The 9 point defects in crystals that contain silicon in the table below were treated with HSE06+D3(BJ) in VASP, and their calculated maximum atomic spin moment and maximum gap near the Fermi level are listed. The structures were not relaxed in this step but had already been optimised with r2SCAN.

\begin{tabular}{lrrrr}
\hline
crystal & crystal structure & defect & max. spin moment of an atom (μB) & max. gap near the Fermi level (eV) \\
\hline
Si3SnC4 & P-43m & Ga-doped, cell of 64 atoms & 0.04 & 2.1 \\
SiC & zinc blende & In-doped, cell of 32 atoms & 0.08 & 1.9 \\
MgSiAs2 & I-42d & As vacancy, cell of 31 atoms & 0.11 & 0.4 \\
Si3Ge3N8 & C2 & Bi-doped, cell of 28 atoms & 0.20 & 1.1 \\
Mg3ZnSi4N8 & P1 & 6.25\% O & 0.23 & 3.2 \\
SnSiO4 & Cmmm & Sn vacancy, cell of 23 atoms & 0.41 & 3.2 \\
MgZnSiO4 & Imma & Si vacancy, cell of 27 atoms & 0.43 & 2.5 \\
SiGe5N8 & Pm & 10\% In & 0.51 & 2.3 \\
Al2SiO5 & Pnma & Al vacancy (4-fold site), cell of 31 atoms & 0.74 & 4.1 \\
\hline
\end{tabular}

The Al vacancy in Al2SiO5 shows the largest maximum gap near the Fermi level (4.1 eV) and the As vacancy in MgSiAs2 the smallest (0.4 eV). Broadly speaking, the maximum atomic spin moment follows the maximum gap near the Fermi level: where one is larger, the other is usually larger. This tendency is not without exceptions. Mg3ZnSi4N8 with 6.25% O has a larger maximum gap near the Fermi level than SiGe5N8 with 10% In (3.2 eV against 2.3 eV), yet its maximum atomic spin moment is smaller (0.23 μB against 0.51 μB). Ga-doped Si3SnC4 also departs from the trend when compared with the As vacancy in MgSiAs2, as it combines a larger maximum gap near the Fermi level (2.1 eV versus 0.4 eV) with a smaller maximum atomic spin moment (0.04 μB versus 0.11 μB). Averaged over the 3 crystals that contain oxygen, the maximum gap near the Fermi level is 3.3 eV. For the other crystals the mean is 1.8 eV.